# Calculated volume per atom, density of states near the Fermi level and formation energy for crystals that contain germanium

Listed below are 8 crystals that contain germanium together with their volume per atom, density of states near the Fermi level and formation energy. All values were obtained from PBE calculations performed in the unnamed plane-wave code.

\begin{tabular}{lrrr}
\hline
crystal & volume per atom (Å³) & DOS within 0.2 eV of the Fermi level (states/eV per atom) & formation energy (eV/atom) \\
\hline
HfFe5Ge2Sn2 (Cm) & 16.279 & 0.69 & -0.0259 \\
Ti3Ir3SiGe2 (P3) & 15.310 & 0.66 & -0.7792 \\
Ga3Ge2 (R-3m) & 19.211 & 0.43 & 0.1404 \\
NiGe (Pnma) & 13.726 & 0.33 & -0.3056 \\
PdPtSiGe (Pmc2\_1) & 16.031 & 0.28 & -0.5104 \\
GeSn4C3 (R3m) & 19.306 & 0.20 & 0.7575 \\
SiGe2Pb (Pmn2\_1) & 27.012 & 0.11 & 0.1896 \\
SiGe2Pb (Cm) & 27.023 & 0.10 & 0.1926 \\
\hline
\end{tabular}

- The density of states near the Fermi level ranges from 0.10 states/eV per atom for SiGe2Pb (Cm) to 0.69 states/eV per atom for HfFe5Ge2Sn2.
- In general, a larger volume per atom is accompanied by a lower density of states near the Fermi level, with some exceptions.
- The tendency does not hold for HfFe5Ge2Sn2 and NiGe. Although the volume per atom of HfFe5Ge2Sn2 is larger (16.279 Å³ compared with 13.726 Å³), its density of states near the Fermi level, 0.69 states/eV per atom, is higher than that of NiGe, 0.33 states/eV per atom.
- HfFe5Ge2Sn2 and PdPtSiGe have nearly the same volume per atom (16.279 Å³ and 16.031 Å³) but clearly different values of the density of states near the Fermi level (0.69 states/eV per atom and 0.28 states/eV per atom).

As is usual for PBE, the volumes here are expected to be slightly larger than measured, and the densities slightly lower.